### Crystals that contain nickel and their density, net spin moment per atom and Poisson's ratio

The following table gives the density, net spin moment per atom and Poisson's ratio of 9 crystals that contain nickel, as calculated with PBE in the unnamed plane-wave code. The column for the mean atomic mass was determined by the formula of each compound, not by the calculations.

```
crystal     structure  density (g/cm³)  net moment per atom (μB)  mean atomic mass (u)  Poisson's ratio
Fe4Co3Ni       I4/mmm            8.257                      2.14                    57             0.35
Fe3Co2Ni        P-3m1            8.252                      2.09                    57             0.40
CaNi5          P6/mmm            6.669                      0.38                    56             0.28
CsRbNi2Cl6      P-6m2            3.342                      0.40                    55             0.33
HfTiNi2O6          R3            6.725                      0.40                    44             0.32
RbKNiO2          Cmcm            3.209                      0.40                    43             0.29
MnNiO3            R-3            5.681                      0.20                    32             0.28
NiF2           rutile            4.656                      0.00                    32             0.33
AlNi2O4        spinel            5.080                      0.43                    30             0.39
```

On the whole, the Poisson's ratio increased with the net spin moment per atom, so that crystals with a larger net spin moment per atom mostly had a higher Poisson's ratio. An exception to this tendency was RbKNiO2: its net spin moment per atom was larger than that of NiF2 (0.40 μB against 0.00 μB), yet its Poisson's ratio was lower (0.29 against 0.33). Whether all of these crystals could be prepared was not shown by the calculations, and several existed only in theory.